We look at 6 sheets that contain selenium in this table. The band gap and mean nearest-neighbour distance were calculated with PBEsol, using VASP.

```
crystal       band gap (eV)  mean nearest-neighbour distance (Å)
Al6TeSe5                1.9                               2.4645
Mo3Te2Se4               1.4                               2.5602
AlGa2Sb3Se9             0.5                               2.6346
HfPt3Te4SeS3            0.0                               2.5037
ReWSe4                  0.0                               2.5075
Ga2TeSe2                0.0                               2.6022
```

Knowing the band gap of a crystal in this table does not tell you much about its mean nearest-neighbour distance.